Listed below are the band gaps of 13 crystals of space group P2, as obtained from calculations at the LDA level with GPAW 26.7.0. Structural relaxation was carried out beforehand with a different method, PBEsol. It should be added that the mean atomic mass follows from the formula alone and is not an outcome of the calculations.

```
crystal     band gap (eV)  mean atomic mass (u)
TaNbAl2O8             3.3                    38
MgZnW2O8              3.0                    49
TiSiO4                4.0                    23
AuBiTe2O8             0.8                    66
ZrHfSiO6              4.5                    44
ZrHfTi2O8             2.8                    41
Zn2PBr                0.3                    60
AuPTe2O8              0.3                    51
Zn2TeSe               0.4                    84
ZnCdW2O8              2.8                    56
GaInHgS4              1.2                    73
Hg2TeSe               0.4                   152
AuPdSn6Bi2            0.0                   143
```

The band gap ranges from 0.0 eV for AuPdSn6Bi2 to 4.5 eV for ZrHfSiO6. An inverse relation between band gap and mean atomic mass is apparent. Crystals whose band gap is larger generally have a lower mean atomic mass, though not in every case. GaInHgS4 and AuPTe2O8 go against this tendency. GaInHgS4 has the larger band gap of the two (1.2 eV against 0.3 eV). Yet its mean atomic mass is higher: 73 u against 51 u. The 8 crystals that contain oxygen have a mean band gap of 2.7 eV, compared with 0.5 eV for the remaining ones.